The table below gives the surface energy, mean nearest-neighbour distance and ionisation energy for 8 films that contain sulfur. All values were obtained from PBEsol calculations carried out in GPAW.

```
crystal           crystal structure    film  surface energy (J/m²)  mean nearest-neighbour distance (Å)  ionisation energy (eV)
Sn2PbSe2S(10-10)              P-3m1   3.6 Å                  0.511                                2.650                     4.5
AlTlSeS(11-20)                  R3m   3.7 Å                  0.154                                2.535                     5.8
Hg2SeS(11-20)                  P3m1   4.3 Å                  0.156                                2.477                     5.5
SnS2(110)                     I-42d  11.7 Å                  0.597                                2.363                     6.5
AlAgSeS(010)                     Cc  12.2 Å                  0.419                                2.349                     5.8
CdZnS2(11-20)                   R3m   5.9 Å                  0.466                                2.322                     5.9
Zn3SeS2(11-20)                 P3m1   7.7 Å                  0.462                                2.290                     5.9
Al2S3(10-11)                   R-3c   5.0 Å                  0.606                                2.244                     6.2
```

In general, the mean nearest-neighbour distance decreases as the ionisation energy increases, so that a higher ionisation energy mostly goes with a smaller mean nearest-neighbour distance. This trend is not without exceptions. SnS2(110) has a higher ionisation energy than Zn3SeS2(11-20) (6.5 eV against 5.9 eV), yet its mean nearest-neighbour distance is larger (2.363 Å against 2.290 Å). The 5 crystals that contain selenium have a mean ionisation energy of 5.5 eV, compared with 6.2 eV for the remaining crystals.